Calculated lattice parameter c, band gap and volume per atom for 10 crystals of space group P31m. Method LDA, program Quantum ESPRESSO.

| crystal | c (Å) | band gap (eV) | volume per atom (Å³) |
|---|---|---|---|
| Hf3Ti2SiC6 | 4.482 | 0.00 | 12.743 |
| Al5InSb6 | 7.149 | 0.84 | 29.127 |
| Al2GaIn3N6 | 5.418 | 0.89 | 12.704 |
| TiWN | 4.727 | 0.00 | 11.630 |
| Sc2AlIn3N6 | 5.373 | 1.56 | 13.697 |
| AlGa2In3N6 | 5.432 | 0.69 | 12.841 |
| Hf3TiSi2C6 | 4.766 | 0.52 | 12.689 |
| Ga6AsP2N3 | 5.849 | 0.00 | 15.432 |
| B6AsP2N3 | 4.878 | 0.23 | 8.815 |
| Al6AsP2N3 | 5.780 | 0.00 | 14.923 |

Range of volume per atom: from 8.815 Å³ for B6AsP2N3 to 29.127 Å³ for Al5InSb6. In most rows a larger lattice parameter c goes with a larger volume per atom.

B6AsP2N3 vs Hf3Ti2SiC6: the lattice parameter c of B6AsP2N3 is larger (4.878 Å vs 4.482 Å), its volume per atom smaller (8.815 Å³ vs 12.743 Å³). Contrary to the trend. Averaged over the 7 crystals that contain nitrogen, the volume per atom is 12.863 Å³. Over the rest it is 18.186 Å³. B6AsP2N3 8.815 Å³, Al6AsP2N3 14.923 Å³, Ga6AsP2N3 15.432 Å³. Volume per atom increases with each step down the group.